The table lists elastic constant C33 and bulk modulus for 9 crystals that contain oxygen, all calculated with MACE-MPA-0 in MACE.

```
crystal             C33 (GPa)  bulk modulus (GPa)
ZrHfGe2O8 (I-4)         297.2                 210
Ba2SrTi3O9 (P-3m1)      328.8                 173
Mg3ZnSi2O8 (R-3m)       325.2                 165
Ca2Cr2O5 (P4/mmm)       163.3                 130
YAuO2 (R-3m)            226.4                 118
NaTaNbAgO6 (R3)          81.2                  77
NaAg7O4 (R-3m)           67.5                  52
RbScSiO4 (P6_3)          91.1                  38
Na2TeO3 (P-3)            59.4                  31
```

Of all entries, Ba2SrTi3O9 comes out with the highest elastic constant C33 (328.8 GPa) and Na2TeO3 with the lowest elastic constant C33 (59.4 GPa). Set side by side, elastic constant C33 and bulk modulus mostly move in the same direction, a higher elastic constant C33 going with a higher bulk modulus. Not every pair follows the tendency. The elastic constant C33 of Ba2SrTi3O9 is higher than that of ZrHfGe2O8 (328.8 GPa versus 297.2 GPa), while its bulk modulus of 173 GPa is lower than the 210 GPa of ZrHfGe2O8. The 3 crystals that contain sodium have a mean elastic constant C33 of 69.4 GPa, against 238.7 GPa for the rest.